## Exercise: band gap, effective electron mass and mean nearest-neighbour distance for a set of crystals of three elements

We calculated the band gap, effective electron mass and mean nearest-neighbour distance for 7 crystals of three elements with vdW-DF-C09 in SIESTA. The results are given in the table.

| crystal | structure | band gap (eV) | electron mass (mₑ) | mean nearest-neighbour distance (Å) |
|---|---|---|---|---|
| Cd4HgTe5 | Cm | 0.47 | 0.04 | 2.80 |
| LiBiS2 | Amm2 | 0.62 | 0.47 | 2.59 |
| MoSeS | P-6m2 | 0.70 | 0.65 | 2.48 |
| BaTiO3 | cubic perovskite | 1.77 | 0.56 | 2.16 |
| ScTaO4 | Pc | 3.06 | 1.34 | 2.00 |
| MgZnO2 | Ima2 | 1.83 | 0.25 | 1.98 |
| LiScO2 | P6_3/mmc | 3.72 | 0.56 | 1.87 |

- The table showed a tendency for the band gap to be smaller in crystals whose mean nearest-neighbour distance was larger.
- Comparing ScTaO4 with MgZnO2 gave a counterexample. The mean nearest-neighbour distance of ScTaO4, 2.00 Å, was larger than that of MgZnO2, 1.98 Å, whereas its band gap, 3.06 eV, was larger than the 1.83 eV found for MgZnO2.
- The band gap was largest for LiScO2 and smallest for Cd4HgTe5, with values of 3.72 eV and 0.47 eV.
- Averaged over the 4 crystals that contain oxygen, the band gap was 2.60 eV. The remaining crystals averaged 0.60 eV.